# Ionisation energy and surface energy computed for films with (10-10) faces

The ionisation energy and surface energy given below for 18 films with (10-10) faces come from calculations with PBEsol in VASP.

```
crystal            crystal structure    film  ionisation energy (eV)  surface energy (J/m²)
RbZnBr3(10-10)              P6_3/mmc  12.7 Å                     5.6                   0.09
GaInS3(10-10)                    R32   7.3 Å                     6.4                   0.12
HgSe(10-10)                 wurtzite  15.1 Å                     5.2                   0.17
YF3(10-10)                     P-3m1   6.8 Å                     8.9                   0.35
MgTe(10-10)                   P6_3mc   7.9 Å                     5.7                   0.36
LiSbTe2(10-10)                 P-3m1  11.1 Å                     5.0                   0.38
Mg6Te5Se(10-10)                P-3m1   3.6 Å                     4.5                   0.52
Ga5InAs6(10-10)                 P31m  18.2 Å                     4.9                   0.57
AlAs(10-10)                 wurtzite   6.9 Å                     5.4                   0.70
Li6SbAs(10-10)                  R-3m   6.5 Å                     3.3                   0.72
AlGaCu2O4(10-10)               P-3m1   7.6 Å                     5.0                   0.91
InN(10-10)                  wurtzite  15.3 Å                     5.2                   1.37
Sc2AlGa3N6(10-10)               P31m  14.8 Å                     4.2                   1.54
VAlC2(10-10)                  P6_3mc   8.5 Å                     5.2                   1.84
AlGa5N6(10-10)                  P31m  14.3 Å                     6.0                   1.89
MgZnO2(10-10)                   R-3m   4.3 Å                     4.1                   1.99
AlN(10-10)                  wurtzite   5.4 Å                     5.8                   2.18
BN(10-10)                   wurtzite  11.0 Å                     6.5                   2.29
```

The surface energy does not follow the ionisation energy in any evident way here.